Density and minimum direct gap were calculated for 11 crystals that contain silicon with PBE in GPAW 26.7.0 and are collected below.

```
crystal	structure	density (g/cm³)	minimum direct gap (eV)
Si2PbC3	I-4m2	6.5	1.119
SiGe2SnO8	P2	5.9	1.853
SiGe3O8	C2/m	5.5	1.813
K2Si2Pb2O7	P-3	4.9	3.334
ZnSiO3	C2/m	4.8	2.673
ZnSiN2	P2_1/c	4.5	3.183
GeSiC2	R3m	4.4	2.019
SiC5N8	I-4	3.1	1.167
SiGePbS6	P2	2.8	0.257
ZrSiO4	P2	2.7	4.940
CaMg7Si4	P-43m	2.0	0.362
```

ZrSiO4 has the largest minimum direct gap in the table, 4.940 eV. SiGePbS6 has the smallest, 0.257 eV. The table gives no clear link between density and minimum direct gap. Whether every crystal listed here can be synthesized is not settled by calculations of this kind, and some are known only on paper.